The table covers 7 crystals that contain aluminium. Its columns give the elastic constant C44, Debye temperature and lattice thermal conductivity at 300 K, computed with PBEsol in Quantum ESPRESSO 7.5.

| crystal | structure | C44 (GPa) | elastic Debye temperature (K) | lattice thermal conductivity at 300 K (W/(m K)) |
|---|---|---|---|---|
| GaAlN2 | P3m1 | 97.05 | 726 | 169.6 |
| GaAlN2 | I-42d | 164.04 | 724 | 96.8 |
| AlBP2 | P-4m2 | 87.86 | 702 | 89.5 |
| Al2AsP | P-4m2 | 55.25 | 444 | 51.7 |
| AlSb | zinc blende | 37.35 | 282 | 41.8 |
| Al2SbP | P-4m2 | 45.12 | 366 | 33.0 |
| NbAlO4 | I-4m2 | 51.39 | 573 | 14.1 |

GaAlN2 (P3m1) has the highest lattice thermal conductivity at 300 K in the table, at 169.6 W/(m K). NbAlO4 has the lowest lattice thermal conductivity at 300 K, at 14.1 W/(m K). Crystals with a higher lattice thermal conductivity at 300 K tend to have a higher elastic constant C44 as well. The rule is not strict. AlSb and NbAlO4 break the pattern. With 41.8 W/(m K) against 14.1 W/(m K), AlSb has the higher lattice thermal conductivity at 300 K. Its elastic constant C44 of 37.35 GPa is lower than the 51.39 GPa of NbAlO4.